# Calculated density, longitudinal speed of sound and bulk modulus of crystals that contain palladium

The table below lists the density, longitudinal speed of sound and bulk modulus of 8 crystals that contain palladium, all calculated with PET-OMat-S in UPET.

```
crystal            density (g/cm³)  longitudinal speed of sound (km/s)  bulk modulus (GPa)
Ni3PdSi2Ge2 (Pm)              7.35                                5.37               141.7
Ti4PdSi (P-6m2)               5.68                                5.70               127.4
Li2AlPd (F-43m)               4.31                                4.93                66.3
Ni3PdSi3Ge (Pm)               6.87                                5.68               147.3
Na4NiPdAs4 (C2/m)             4.16                                3.36                28.2
PdAs2 (C2/c)                  6.90                                4.16                75.2
InPd4Bi (P-6m2)              11.48                                3.51               117.2
CuAgPdSn (Pm)                 9.85                                3.71               107.0
```

- No crystal in the table has a longitudinal speed of sound above that of Ti4PdSi (5.70 km/s) or below that of Na4NiPdAs4 (3.36 km/s).
- If you sort by bulk modulus, you will see the longitudinal speed of sound climb along with it for most of the crystals, though not for every one.
- For InPd4Bi and Li2AlPd the rule breaks down. The bulk modulus is 117.2 GPa for InPd4Bi and 66.3 GPa for Li2AlPd, while the longitudinal speed of sound is 3.51 km/s for InPd4Bi and 4.93 km/s for Li2AlPd, so the longitudinal speed of sound of InPd4Bi is lower.
- The 3 crystals that contain silicon have a mean longitudinal speed of sound of 5.58 km/s. The others average 3.93 km/s.